Calculations with LDA in SIESTA 5.4.2 gave the elastic constant C13 and effective electron mass of 8 crystals that contain zinc. These values are collected in the table. Calculations of this kind do not show whether all these crystals can be made. Some exist only on paper.

| crystal | structure | C13 (GPa) | electron mass (mₑ) |
|---|---|---|---|
| ZnCdHgTe3 | P3m1 | 40.0 | 0.03 |
| ZnHgS2 | P6_3mc | 52.3 | 0.07 |
| ZnCdHgS3 | P3m1 | 63.9 | 0.08 |
| MgZnSe2 | P3m1 | 40.9 | 0.13 |
| ZnS | P6_3mc | 52.9 | 0.17 |
| Zn2AlAgS4 | I-42m | 70.9 | 0.18 |
| ZnSnO2 | I4mm | 57.7 | 0.24 |
| Zn2SiSnP4 | I-4 | 67.2 | 0.36 |

The elastic constant C13 ranges from 40.0 GPa for ZnCdHgTe3 to 70.9 GPa for Zn2AlAgS4. In most pairs of crystals, the one with the higher elastic constant C13 also has the larger effective electron mass. ZnCdHgS3 is an exception. Its elastic constant C13 is higher than that of ZnS, 63.9 GPa against 52.9 GPa. Yet its effective electron mass is smaller, 0.08 mₑ against 0.17 mₑ.